**Fermi velocity and density of states near the Fermi level across crystals that contain antimony**

The table lists the Fermi velocity and density of states near the Fermi level of 9 crystals that contain antimony, all calculated with rev-vdW-DF2 in Quantum ESPRESSO.

| crystal | structure | mean Fermi velocity (×10⁵ m/s) | DOS within 0.2 eV of the Fermi level (states/eV per atom) |
|---|---|---|---|
| AlSbPN | P3m1 | 5.40 | 0.15 |
| InSbAsP | R3m | 4.41 | 0.18 |
| HgSbAs | R3m | 6.30 | 0.22 |
| SnPbSbCl | Amm2 | 6.79 | 0.34 |
| BSbN2 | Cmm2 | 4.47 | 0.37 |
| GaBSb2 | P-6m2 | 8.05 | 0.45 |
| AlSb | R-3m | 10.47 | 0.46 |
| CdSnBiSb | Pmm2 | 6.90 | 0.46 |
| GaSb | rock salt | 11.39 | 0.59 |

InSbAsP has the lowest Fermi velocity of the set and GaSb the highest, with 4.41 ×10⁵ m/s and 11.39 ×10⁵ m/s. A higher Fermi velocity usually goes with a higher density of states near the Fermi level, although the trend is not strict. One exception involves HgSbAs and BSbN2. Although HgSbAs has the higher Fermi velocity, with 6.30 ×10⁵ m/s against 4.47 ×10⁵ m/s, its density of states near the Fermi level of 0.22 states/eV per atom is lower than that of BSbN2, 0.37 states/eV per atom. With almost equal Fermi velocity (4.41 ×10⁵ m/s for InSbAsP, 4.47 ×10⁵ m/s for BSbN2), the two crystals still reach quite different values of density of states near the Fermi level, 0.18 states/eV per atom and 0.37 states/eV per atom.